# Net spin moments per atom of crystals that contain arsenic

The table below gives the net spin moments per atom of 9 crystals that contain arsenic, calculated with LDA in PySCF. The geometries used here are not relaxed with the same method as the properties. They come from an earlier relaxation with PBEsol. Mean atomic masses are included for reference. They are fixed by the composition and do not come from the calculations.

| crystal | structure | net moment per atom (μB) | mean atomic mass (u) |
|---|---|---|---|
| LaGdAs2O8 | I-4m2 | 0.58 | 47.83 |
| TmAs | rock salt | 0.86 | 121.93 |
| PrAs | rock salt | 1.05 | 107.92 |
| EuRh2As2 | I4/mmm | 1.42 | 101.52 |
| HoAs | rock salt | 1.98 | 119.93 |
| TbCdAs | P-6m2 | 2.10 | 115.42 |
| TbSnAs | P-6m2 | 2.16 | 117.52 |
| TbGaAs | P-6m2 | 2.17 | 101.19 |
| TbInAs | P-6m2 | 2.19 | 116.22 |

In this table the mean atomic mass and the net spin moment per atom vary without any obvious connection to one another. A near match in mean atomic mass, 121.93 u for TmAs and 119.93 u for HoAs, does not carry over to the net spin moment per atom, which is 0.86 μB and 1.98 μB respectively.